### Computed c-axis product of resistivity and mean free path, minimum optical phonon frequency, basal-plane Drude plasma energy and lattice parameter c for a set of crystals of the CdI2 type

Listed below are c-axis product of resistivity and mean free path, minimum optical phonon frequency, basal-plane Drude plasma energy and lattice parameter c for 10 crystals of the CdI2 type. None of the values is measured, since all come from PBEsol calculations in VASP.

| crystal | c-axis product of resistivity and mean free path (×10⁻¹⁶ Ω m²) | min. optical phonon at Γ (cm⁻¹) | basal-plane Drude plasma energy (eV) | c (Å) |
|---|---|---|---|---|
| Sc2C | 36.639 | 210.0 | 3.13 | 5.63 |
| Ti2N | 6.892 | 196.2 | 3.81 | 4.75 |
| W2Mo | 7.399 | 159.6 | 7.88 | 2.73 |
| NbW2 | 8.105 | 156.6 | 7.82 | 2.76 |
| Nb2C | 19.680 | 156.2 | 3.16 | 4.95 |
| Co2Rh | 6.081 | 111.8 | 7.10 | 6.15 |
| PtTe2 | 17.619 | 105.7 | 4.99 | 5.14 |
| Cu2Rh | 7.905 | 101.0 | 6.86 | 6.26 |
| Cu2Ir | 9.063 | 92.2 | 6.96 | 6.28 |
| Ag2F | 69.610 | 81.9 | 5.47 | 5.74 |

The minimum optical phonon frequency ranges from 81.9 cm⁻¹ for Ag2F to 210.0 cm⁻¹ for Sc2C. The data show a tendency for the minimum optical phonon frequency and the lattice parameter c to move in opposite directions. A crystal with a higher minimum optical phonon frequency mostly has a smaller lattice parameter c. One exception concerns Sc2C and NbW2. Of the two, Sc2C has the higher minimum optical phonon frequency, at 210.0 cm⁻¹ compared with 156.6 cm⁻¹. Its lattice parameter c of 5.63 Å is nevertheless larger than the 2.76 Å found for NbW2. Cu2Rh likewise breaks the pattern relative to Ag2F. It has the higher minimum optical phonon frequency of the two, 101.0 cm⁻¹ compared with 81.9 cm⁻¹. Its lattice parameter c is nonetheless larger, 6.26 Å compared with 5.74 Å. NbW2 and Nb2C have nearly the same minimum optical phonon frequency, 156.6 cm⁻¹ and 156.2 cm⁻¹. Their lattice parameters c differ clearly, at 2.76 Å and 4.95 Å.